Mean nearest-neighbour distance and Fermi velocity, computed for crystals of space group I4/mmm

Listed are 10 crystals of space group I4/mmm. For each, mean nearest-neighbour distance and Fermi velocity were calculated with PBEsol, using VASP.

\begin{tabular}{lrr}
\hline
crystal & mean nearest-neighbour distance (Å) & mean Fermi velocity (×10⁵ m/s) \\
\hline
KC2 & 1.831 & 1.1 \\
V2Al & 2.548 & 2.9 \\
NbRe2 & 2.721 & 6.3 \\
AgAu3 & 2.877 & 12.2 \\
CaGe2 & 2.820 & 8.9 \\
YAg2 & 2.977 & 5.7 \\
KI3 & 3.265 & 6.6 \\
Co2Cu & 2.323 & 2.6 \\
Ti2W & 2.688 & 2.7 \\
TaAu2 & 2.808 & 3.8 \\
\hline
\end{tabular}

Fermi velocity and mean nearest-neighbour distance tend to rise together across the table. One exception: Fermi velocity is 12.2 ×10⁵ m/s for AgAu3 and 6.6 ×10⁵ m/s for KI3, while mean nearest-neighbour distance is 2.877 Å for AgAu3 and 3.265 Å for KI3, so the mean nearest-neighbour distance of AgAu3 is smaller despite its higher Fermi velocity. Mean nearest-neighbour distance: maximum 3.265 Å for KI3, minimum 1.831 Å for KC2.